### Minimum direct gaps across crystals that contain tin, calculated values

The table below lists the minimum direct gaps of 12 crystals that contain tin, which I calculated with PBE in GPAW 26.7.0. The geometries come from an earlier relaxation with rev-vdW-DF2. The column with the mean atomic mass comes from the formula alone.

| crystal | structure | minimum direct gap (eV) | mean atomic mass (u) |
|---|---|---|---|
| Sn2S3O12 | R-3 | 2.9 | 31 |
| SnPb3O4 | Pmm2 | 2.2 | 101 |
| SnPbO3 | P4mm | 1.8 | 75 |
| CdSn3O4 | Cm | 1.0 | 67 |
| PbSnS2 | P3m1 | 0.9 | 98 |
| HfSn2Se6 | P-3m1 | 0.9 | 99 |
| SnTe | zinc blende | 0.8 | 123 |
| SnPbSeS | Amm2 | 0.7 | 109 |
| GeSnSe2 | Pma2 | 0.5 | 87 |
| ZnSn7O8 | Cm | 0.5 | 64 |
| CdSnS2 | P-6m2 | 0.5 | 74 |
| ZnSn7Se8 | Cm | 0.4 | 96 |

There is no consistent pattern linking mean atomic mass to minimum direct gap among these entries. No crystal in the table exceeds Sn2S3O12 in minimum direct gap (2.9 eV), and none falls below ZnSn7Se8 (0.4 eV). The mean atomic mass of SnPbO3, 75 u, is close to that of CdSnS2, 74 u. Their minimum direct gaps are not close: 1.8 eV for SnPbO3 and 0.5 eV for CdSnS2.